Listed: Debye temperature, mean nearest-neighbour distance, shear modulus and density of 8 crystals that contain silver, computed with PBEsol in VASP.

```
crystal        structure  elastic Debye temperature (K)  mean nearest-neighbour distance (Å)  shear modulus (GPa)  density (g/cm³)
AlGa2Ag3S6          P31c                          300.2                               2.4046                   29            5.191
GaCd2AgSe2S2        Fmm2                          211.9                               2.4128                   18            5.301
Mg4Ag3PdSb4        P-43m                          251.8                               2.7351                   29            6.391
AgAsN2             I-42d                          362.2                               1.9423                   44            6.874
ZrAg                R-3m                          203.1                               2.9583                   22            8.600
In2Ni3Ag          P6/mmm                          285.0                               2.5841                   41            8.669
Cu3Ag         Cu3Au type                          327.5                               2.6206                   51            9.738
Co3Ag         Cu3Au type                          431.4                               2.5680                   87            9.868
```

Where the shear modulus is higher, the Debye temperature is usually higher as well. Compare ZrAg (shear modulus 22 GPa, Debye temperature 203.1 K) with GaCd2AgSe2S2 (shear modulus 18 GPa, Debye temperature 211.9 K). ZrAg has the higher shear modulus, yet the lower Debye temperature. The highest Debye temperature is found for Co3Ag (431.4 K), the lowest for ZrAg (203.1 K).